Worked example: the mean nearest-neighbour distance and density of crystals of four elements

Here we look at 8 crystals of four elements. Their mean nearest-neighbour distance and density, as listed below, are results of calculations with PET-OMAD-S, performed in UPET 0.3.1. We should point out that the mean atomic mass is simply obtained from the formula and was not calculated.

| crystal | structure | mean nearest-neighbour distance (Å) | density (g/cm³) | mean atomic mass (u) |
|---|---|---|---|---|
| Cs2TiBr2Cl4 | Imm2 | 2.667 | 3.7 | 68.37 |
| AlIn5As3P3 | Cm | 2.503 | 4.9 | 76.56 |
| Si3Ge5SnPb | Cm | 2.454 | 5.3 | 77.33 |
| Ga2InSbP2 | Imm2 | 2.438 | 5.0 | 73.00 |
| NbNiRuSi2 | I-4m2 | 2.400 | 7.5 | 61.77 |
| Ti4AlCoN2 | P-6m2 | 2.212 | 5.3 | 38.17 |
| GaIn2AsN2 | P3m1 | 2.178 | 6.3 | 67.05 |
| AlGaInN3 | Imm2 | 1.965 | 5.7 | 42.26 |

Broadly speaking, the mean nearest-neighbour distance decreases as the density increases in this set, so that a higher density generally means a smaller mean nearest-neighbour distance. Not every crystal fits this picture. For NbNiRuSi2 the density is 7.5 g/cm³, which is higher than the 5.7 g/cm³ of AlGaInN3, but for AlGaInN3 the mean nearest-neighbour distance is 1.965 Å, and that of NbNiRuSi2, 2.400 Å, is larger. Of the crystals in the table, Cs2TiBr2Cl4 has the largest mean nearest-neighbour distance, 2.667 Å, and AlGaInN3 has the smallest, 1.965 Å.